## A table of computed Young's modulus and elastic constant C13 for crystals of space group P4/mmm

Using PET-MAD-S 1.6 in UPET, we computed the Young's modulus and elastic constant C13 of 11 crystals of space group P4/mmm. The table summarizes these results. The mean atomic mass follows from the composition. It is not an output of the calculations.

```
crystal   Young's modulus (GPa)  C13 (GPa)  mean atomic mass (u)
Pb2SbBr                    19.4      20.45                   154
CsAgClF                    21.9      10.46                    74
LiSb                       39.5      17.26                    64
NaLiCl2                    47.4      15.71                    25
In2TeSe                    51.2      24.51                   109
Sr6GeSN2                   70.1      23.42                    66
Ag3Au                      76.8      81.99                   130
AgPt                      102.2     129.86                   151
NbAlRu2                   285.2     103.64                    81
GaInN2                    308.5     162.07                    53
ReWO6                     321.3      50.37                    58
```

Crystals with a higher elastic constant C13 tend to have a higher Young's modulus. The trend is not strict. AgPt and ReWO6 form an exception. AgPt leads in elastic constant C13, with 129.86 GPa against 50.37 GPa. Its Young's modulus is lower nonetheless, with 102.2 GPa against 321.3 GPa. At 162.07 GPa, GaInN2 shows the highest elastic constant C13 of the set. CsAgClF shows the lowest, with 10.46 GPa.